**Crystals of space group P3m1: shear modulus, mean nearest-neighbour distance, transverse speed of sound and elastic constant C11**

Below are the calculated shear modulus, mean nearest-neighbour distance, transverse speed of sound and elastic constant C11 of 12 crystals of space group P3m1. The calculations used MACE-MPA-0 as implemented in MACE.

<table>
<tr><th>crystal</th><th>shear modulus (GPa)</th><th>mean nearest-neighbour distance (Å)</th><th>transverse speed of sound (km/s)</th><th>C11 (GPa)</th></tr>
<tr><td>AlIn3Sb3N</td><td>5.32</td><td>2.55</td><td>1.0</td><td>54</td></tr>
<tr><td>MgHg2Te3</td><td>13.76</td><td>2.85</td><td>1.5</td><td>59</td></tr>
<tr><td>Zn4TeSe2S</td><td>22.67</td><td>2.47</td><td>2.1</td><td>84</td></tr>
<tr><td>Zn6TeSe4S</td><td>23.87</td><td>2.47</td><td>2.2</td><td>88</td></tr>
<tr><td>Ca4AlGa3Si4H4</td><td>38.48</td><td>2.09</td><td>3.5</td><td>130</td></tr>
<tr><td>NbSiC2</td><td>46.45</td><td>1.98</td><td>3.1</td><td>237</td></tr>
<tr><td>Co5Ru2Si2Ge2</td><td>51.80</td><td>2.33</td><td>2.5</td><td>298</td></tr>
<tr><td>AlGa2N3</td><td>100.53</td><td>1.94</td><td>4.4</td><td>329</td></tr>
<tr><td>HfCr2WN4</td><td>108.61</td><td>2.11</td><td>3.1</td><td>400</td></tr>
<tr><td>Co3Rh2Ru</td><td>116.89</td><td>2.53</td><td>3.3</td><td>441</td></tr>
<tr><td>Ti3V3Al2C4</td><td>127.38</td><td>2.18</td><td>5.2</td><td>376</td></tr>
<tr><td>Nb4MoCN4</td><td>135.25</td><td>2.21</td><td>4.1</td><td>566</td></tr>
</table>

The highest shear modulus in the table belongs to Nb4MoCN4 (135.25 GPa), the lowest to AlIn3Sb3N (5.32 GPa). On the whole, shear modulus and elastic constant C11 rise together in this table: where the shear modulus is higher, the elastic constant C11 is mostly higher too.

The comparison of Ti3V3Al2C4 with HfCr2WN4 runs against the tendency: the shear modulus of Ti3V3Al2C4 is higher (127.38 GPa against 108.61 GPa), whereas its elastic constant C11 is lower (376 GPa against 400 GPa). The mean shear modulus is 20.10 GPa for the 3 crystals that contain tellurium and 81.19 GPa for all other entries.